The table below gives the volume per atom, band gap and density of 10 crystals of space group P4mm that contain oxygen, as calculated with LAK in VASP.

```
crystal,volume per atom (Å³),band gap (eV),density (g/cm³)
LaInAg2Se2O2,20.24,0.0,6.8
TiNbPb2O6,13.43,0.0,8.1
Ti2SiPbO6,14.08,0.4,5.0
Ti2SnPbO6,14.01,1.3,6.1
Ti2GePbO6,13.84,1.8,5.7
BaTiO3,13.49,2.2,5.7
ZrTiPb2O6,14.19,2.3,7.6
PbTiO3,13.78,2.4,7.3
SrTiO3,12.26,2.4,5.0
PbZrO3,15.08,2.7,7.6
```

Down one group of the periodic table, with all other elements unchanged, the band gap does not change in a single direction: Ti2SiPbO6 0.4 eV, Ti2GePbO6 1.8 eV, Ti2SnPbO6 1.3 eV. The values of the volume per atom and those of the band gap vary independently of one another, as far as this table shows. Although the volume per atom of Ti2SnPbO6 (14.01 Å³) is close to that of PbTiO3 (13.78 Å³), their band gaps differ markedly: 1.3 eV against 2.4 eV.